The electron affinity, ionisation energy and band gap of films that contain oxygen

The unnamed code was used to compute the electron affinity, ionisation energy and band gap of 9 films that contain oxygen with HSEsol. The table collects the results. Before these calculations, the structures had been relaxed with PBE.

\begin{tabular}{lrrrrr}
\hline
crystal & crystal structure & film & electron affinity (eV) & ionisation energy (eV) & band gap (eV) \\
\hline
CoAgO2(11-20) & P6\_3/mmc & 7.2 Å & 4.1 & 5.95 & 1.893 \\
MgZn2O3(11-20) & P3m1 & 6.5 Å & 3.5 & 6.83 & 3.364 \\
KLaHf2O6(100) & Imm2 & 11.7 Å & 1.7 & 6.95 & 5.245 \\
HfTiO4(001) & P2/c & 7.7 Å & 3.2 & 7.13 & 3.879 \\
ZnAlInO4(11-20) & R3m & 6.6 Å & 4.1 & 7.28 & 3.175 \\
TiWO5(100) & Pmn2\_1 & 3.8 Å & 3.9 & 8.10 & 4.247 \\
TiO2(110) & C2/m & 3.6 Å & 3.9 & 8.64 & 4.749 \\
AgReO4(001) & I4\_1/a & 14.5 Å & 4.8 & 8.67 & 3.871 \\
TiSiO4(100) & Cmmm & 12.6 Å & 6.0 & 8.85 & 2.865 \\
\hline
\end{tabular}

In most cases, the crystal with the larger electron affinity has the smaller band gap. TiO2(110) and HfTiO4(001) go against the trend. The electron affinity is 3.9 eV for TiO2(110) and 3.2 eV for HfTiO4(001). But the band gap is 4.749 eV for TiO2(110) and 3.879 eV for HfTiO4(001), so it is larger for TiO2(110).